### Computed Debye temperature and minimum optical phonon frequency for crystals of three elements

The table lists the Debye temperature and minimum optical phonon frequency of 8 crystals of three elements, calculated with SevenNet-l3i5 in SevenNet 0.13.0.

```
crystal,structure,elastic Debye temperature (K),min. optical phonon at Γ (cm⁻¹)
VAlGe,Fdd2,422.56,104.81
VW2N3,R32,478.44,68.28
NbAlO4,P2_1,640.42,122.40
Zn3Sn2O5,Imm2,173.97,44.52
Ag3Pd3Sn2,Pmm2,197.70,47.38
CrCoTe2,P-3m1,248.60,-55.09
TaCrN2,P-3m1,537.23,108.53
SnSiO4,Cmmm,704.50,145.68
```

Crystals with a higher minimum optical phonon frequency tend to have a higher Debye temperature as well. The trend does not hold for VAlGe relative to VW2N3. The minimum optical phonon frequency is higher for VAlGe (104.81 cm⁻¹) than for VW2N3 (68.28 cm⁻¹), while the Debye temperature is lower for VAlGe (422.56 K) than for VW2N3 (478.44 K). The lowest Debye temperature, 173.97 K, belongs to Zn3Sn2O5, and the highest, 704.50 K, to SnSiO4.

In the table of phonon frequencies, a negative value marks an imaginary frequency, which shows that the structure is not stable in this form.